### Defect formation energy and gap between filled and empty levels in point defects in crystals that contain aluminium

This table gives defect formation energy and gap between filled and empty levels for 10 point defects in crystals that contain aluminium, all values calculated with PBE in Quantum ESPRESSO.

| crystal | crystal structure | defect | defect formation energy (eV) | gap between filled and empty levels (eV) |
|---|---|---|---|---|
| Al2AsP | P3m1 | P-on-As antisite, cell of 36 atoms | −0.3 | 1.7 |
| AlGa2As3 | Cm | O interstitial, −1.6% biaxial strain in the (10-10) plane, cell of 25 atoms | −1.3 | 0.6 |
| Y3Sc2AlN6 | P3m1 | Y-on-Sc antisite (site 2 of 2), cell of 36 atoms | 0.6 | 0.2 |
| AlIn2As3 | Imm2 | In-on-Al antisite, cell of 30 atoms | 0.5 | 0.1 |
| Al6GaBP8 | P-42m | P vacancy (next to 3 Al and 1 Ga), cell of 31 atoms | 3.6 | 0.0 |
| ScAlIn2O4 | P-3m1 | Al-on-Sc antisite, cell of 32 atoms | 1.4 | 0.0 |
| Ga3AlN4 | P3m1 | N vacancy (site 3 of 4), cell of 31 atoms | 5.0 | 0.0 |
| Al3In2SbAs4 | R3m | Al-on-As antisite (site 3 of 4), cell of 30 atoms | 2.4 | 0.0 |
| InAlN2 | P3m1 | N vacancy (site 1 of 8), cell of 47 atoms | 4.4 | 0.0 |
| AlGa3Sb2As2 | Pmm2 | Ga vacancy (site 2 of 3), cell of 31 atoms | 2.3 | 0.0 |

Among these crystals the defect formation energy is highest for the N vacancy in Ga3AlN4 (5.0 eV) and lowest for the O interstitial in AlGa2As3 (−1.3 eV). In most cases the gap between filled and empty levels is smaller where the defect formation energy is higher. The P-on-As antisite in Al2AsP departs from this: its defect formation energy is higher than that of the O interstitial in AlGa2As3 (−0.3 eV against −1.3 eV), yet its gap between filled and empty levels is larger (1.7 eV against 0.6 eV). The 5 crystals that contain arsenic have a mean defect formation energy of 0.7 eV, the others one of 3.0 eV. The energies refer to neutral defects and to the exchange of atoms with the pure elements.